# Results for crystals of space group Pa-3: lattice parameters a

Calculations with LDA, carried out in the unnamed code, gave the lattice parameters a of 11 crystals of space group Pa-3 shown in the table. The mean atomic mass in the table was obtained from the chemical formula and was not a result of the calculations.

```
crystal  a (Å)  mean atomic mass (u)
NbO2      4.99                 41.63
RuO2      4.78                 44.36
TaO2      4.99                 70.98
IrO2      4.83                 74.74
TaS2      5.97                 81.69
ZnSb2     6.55                102.97
TaSe2     6.26                112.96
PdSb2     6.42                116.65
TaTe2     6.74                145.38
PtSb2     6.42                146.20
AuSb2     6.62                146.83
```

The largest lattice parameter a in the set belonged to TaTe2, at 6.74 Å, while RuO2 had the smallest lattice parameter a, at 4.78 Å. Crystals with a higher mean atomic mass generally had a larger lattice parameter a, although the trend was not strict. For IrO2 and NbO2, the relation was reversed: IrO2 had the higher mean atomic mass (74.74 u, compared with 41.63 u), yet its lattice parameter a (4.83 Å) was smaller than that of NbO2 (4.99 Å). For the 4 crystals that contain oxygen, the lattice parameter a averaged 4.90 Å. The other crystals averaged 6.43 Å.